Table 1 lists the lattice parameter c, density and volume per atom of 10 crystals of the NiAs type, calculated at the SevenNet-0 level with SevenNet 0.13.0.

```
crystal  c (Å)  density (g/cm³)  volume per atom (Å³)
GeSn     7.057              6.2                25.433
CrSb     5.818              7.0                20.541
MoC      5.653              8.5                10.530
IrSn     5.648             12.9                20.070
PdSb     5.617              9.0                21.094
PtSn     5.529             12.4                20.928
PtSb     5.493             12.3                21.318
MnAs     5.364              6.9                15.672
CuSn     5.066              7.8                19.367
FeSe     5.006              7.1                15.812
```

Among the crystals listed, the highest density is found for IrSn, at 12.9 g/cm³, while GeSn has the lowest, at 6.2 g/cm³. For these crystals, knowing the density gives little indication of the volume per atom. In terms of atomic quantities, the density equals the mean atomic mass over the volume per atom, and the product of this ratio, in u/Å³, with 1.6605 gives g/cm³.